# Calculated band gaps of crystals that contain sulfur

In Elk, with LDA, the band gaps were calculated for 11 crystals that contain sulfur, and the table reports the results. The crystal structures had been relaxed with PBEsol before these calculations. The mean atomic mass is not a calculated result but follows from the formula. Measured band gaps are usually larger than those calculated with LDA.

\begin{tabular}{lrr}
\hline
crystal & mean atomic mass (u) & band gap (eV) \\
\hline
Pb2SeS (R-3m) & 131 & 0.16 \\
Cd2SeS (P-4m2) & 84 & 0.54 \\
Cd2TeS (P-4m2) & 96 & 0.29 \\
Sn2SeS (P4/mmm) & 87 & 0.00 \\
Ga2TeS (P4/mmm) & 75 & 0.00 \\
RbScS2 (R-3m) & 49 & 1.53 \\
NaInS2 (R-3m) & 50 & 1.65 \\
InSbS2 (P-6m2) & 75 & 0.00 \\
RbLuS2 (R-3m) & 81 & 1.98 \\
InBiS2 (P-6m2) & 97 & 0.00 \\
Ti2CS (P6\_3/mmc) & 35 & 0.00 \\
\hline
\end{tabular}

No clear link between the band gap and the mean atomic mass appears among these crystals.